# Effective electron mass and band gap of crystals that contain selenium

We calculated the effective electron mass and band gap of 8 crystals that contain selenium with PBEsol+U, using VASP 6.6.1, and collect the values below. The crystal structures had been relaxed with r2SCAN before these calculations.

```
crystal             electron mass (mₑ)  band gap (eV)
Mg2SeS (R3m)                      0.22            2.6
MgZnSeS (P3m1)                    0.18            2.1
Zn2BeSe2S (P3m1)                  0.16            2.1
Zn2SeS (R3m)                      0.15            1.8
Mg2Cd4Se3S3 (P3m1)                0.13            1.0
Zn2Cd4Se3S3 (P3m1)                0.10            0.7
Mn2Cd4Se3S3 (P3m1)                0.09            0.5
Cd2SeS (R3m)                      0.07            0.6
```

Mg2SeS reaches the largest effective electron mass in the table (0.22 mₑ), while Cd2SeS has the smallest (0.07 mₑ). The band gap and the effective electron mass tend to move together. Where the band gap is larger, the effective electron mass is mostly larger too. An exception appears between Cd2SeS (band gap 0.6 eV, effective electron mass 0.07 mₑ) and Mn2Cd4Se3S3 (band gap 0.5 eV, effective electron mass 0.09 mₑ). The band gap is larger for Cd2SeS, but its effective electron mass is smaller. Among the 4 crystals that contain cadmium, the effective electron mass averages 0.10 mₑ. Outside this group the average is 0.18 mₑ.

A calculation of this kind does not establish that a crystal can be made. Several of the crystals listed exist only on paper.